We ran r2SCAN in VASP on 10 crystals of three elements. What came out is the density, mean nearest-neighbour distance and formation energy you see in the table. One column doesn't come from the calculations: the mean atomic mass. You get that from the formula.

```json
[
  {"crystal": "Si2Ge3Sn3", "structure": "P3m1", "density (g/cm³)": 4.943, "mean atomic mass (u)": 78.77, "mean nearest-neighbour distance (Å)": 2.53, "formation energy (eV/atom)": 0.1529},
  {"crystal": "VWC", "structure": "Pna2_1", "density (g/cm³)": 11.704, "mean atomic mass (u)": 82.26, "mean nearest-neighbour distance (Å)": 2.03, "formation energy (eV/atom)": -0.3800},
  {"crystal": "ZrHf3Re8", "structure": "P3m1", "density (g/cm³)": 17.110, "mean atomic mass (u)": 176.36, "mean nearest-neighbour distance (Å)": 2.73, "formation energy (eV/atom)": -0.4534},
  {"crystal": "La2Br3Cl3", "structure": "P-6", "density (g/cm³)": 4.458, "mean atomic mass (u)": 77.99, "mean nearest-neighbour distance (Å)": 3.02, "formation energy (eV/atom)": -2.6163},
  {"crystal": "AlFe2W", "structure": "Heusler", "density (g/cm³)": 10.862, "mean atomic mass (u)": 80.63, "mean nearest-neighbour distance (Å)": 2.52, "formation energy (eV/atom)": -0.0311},
  {"crystal": "Zr3TiSe8", "structure": "Pmm2", "density (g/cm³)": 4.785, "mean atomic mass (u)": 79.44, "mean nearest-neighbour distance (Å)": 2.57, "formation energy (eV/atom)": -1.3818},
  {"crystal": "NbVO5", "structure": "Cm", "density (g/cm³)": 4.064, "mean atomic mass (u)": 31.98, "mean nearest-neighbour distance (Å)": 1.77, "formation energy (eV/atom)": -2.6932},
  {"crystal": "TaCrN2", "structure": "Imm2", "density (g/cm³)": 11.347, "mean atomic mass (u)": 65.24, "mean nearest-neighbour distance (Å)": 2.12, "formation energy (eV/atom)": -0.8803},
  {"crystal": "TaNb5N6", "structure": "P-62m", "density (g/cm³)": 9.474, "mean atomic mass (u)": 60.79, "mean nearest-neighbour distance (Å)": 2.20, "formation energy (eV/atom)": -1.3439},
  {"crystal": "Sr4Se3S", "structure": "Pm-3m", "density (g/cm³)": 4.270, "mean atomic mass (u)": 77.43, "mean nearest-neighbour distance (Å)": 3.11, "formation energy (eV/atom)": -2.3889}
]
```

For the formation energy, the two ends are Si2Ge3Sn3 at 0.1529 eV/atom and NbVO5 at -2.6932 eV/atom. Now compare the formation energy with the density. A higher formation energy mostly comes with a higher density. But look at Si2Ge3Sn3 and ZrHf3Re8. Si2Ge3Sn3 has the higher formation energy, 0.1529 eV/atom against -0.4534 eV/atom. Yet its density is lower: 4.943 g/cm³ against 17.110 g/cm³.